Calculated minimum optical phonon frequency and elastic constant C44 for crystals of four elements

Here are minimum optical phonon frequency and elastic constant C44 for 14 crystals of four elements. All values come from PET-OMAD-S calculations run in UPET 0.3.1.

```
crystal             min. optical phonon at Γ (cm⁻¹)  C44 (GPa)
Ca2CdCuS4 (P4/mmm)                           -108.3       21.2
Na4HgRh2Si (R3m)                               56.8       11.8
HfTi2NbN4 (P-6m2)                              93.5      116.8
LiCuRhBi (F-43m)                               93.0       28.8
HfMoCN (P3m1)                                 144.1      130.7
ScAl2GaN4 (R-3m)                              129.7      139.8
Zn2HgTe2Se (P3m1)                              25.3       16.5
BaNbAg2Sb4 (P4mm)                              38.6       25.1
Zn2Cd3Se2S3 (R3m)                              28.8       17.3
Mg4SnTe4Se (R3m)                               43.5       35.9
AlInSbN (R3m)                                  71.0       24.2
HfTiWC (P-6m2)                                 22.1       28.3
InCuSn2P4 (I-4)                                70.9       42.2
Al6Sb2P3N (P3m1)                               29.2       23.2
```

On the whole, crystals with a higher elastic constant C44 also have a higher minimum optical phonon frequency, though not every pair follows this. Compare HfTiWC with Na4HgRh2Si: elastic constant C44 is 28.3 GPa and 11.8 GPa, minimum optical phonon frequency is 22.1 cm⁻¹ and 56.8 cm⁻¹. So HfTiWC has the higher elastic constant C44 but the lower minimum optical phonon frequency. Mg4SnTe4Se and AlInSbN are another exception: Mg4SnTe4Se has the higher elastic constant C44 (35.9 GPa against 24.2 GPa), yet its minimum optical phonon frequency is lower than that of AlInSbN (43.5 cm⁻¹ against 71.0 cm⁻¹). Among the crystals, 5 contain nitrogen. Their mean minimum optical phonon frequency is 93.5 cm⁻¹, against 30.1 cm⁻¹ for the remaining ones.

If a frequency in this table is negative, read it as imaginary. An imaginary frequency means the structure, in this form, is not stable.